## Mean nearest-neighbour distance and formation energy for a set of crystals of three elements

Listed here are 9 crystals of three elements with their mean nearest-neighbour distance and formation energy, calculated with PBE in VASP.

| crystal | mean nearest-neighbour distance (Å) | formation energy (eV/atom) |
|---|---|---|
| CaCuSi (P-62m) | 2.74 | -0.2626 |
| Al10WMo (P312) | 2.75 | -0.2026 |
| GePbC2 (R3m) | 1.86 | 0.9421 |
| RuPbO4 (Cmmm) | 2.03 | -0.8702 |
| Al13Co2Ge (Amm2) | 2.63 | -0.0089 |
| AlIn6P7 (R3m) | 2.53 | -0.2747 |
| AlIn4N5 (R3m) | 2.09 | -0.1204 |
| HfSnS4 (P-42_1m) | 2.52 | -0.7971 |
| Ge2SnPb (P-4m2) | 2.73 | 0.1466 |

At 2.75 Å, the mean nearest-neighbour distance of Al10WMo is the largest in the set. The mean nearest-neighbour distance of GePbC2 is the smallest, at 1.86 Å. In this set, the formation energy does not follow the mean nearest-neighbour distance in any clear way.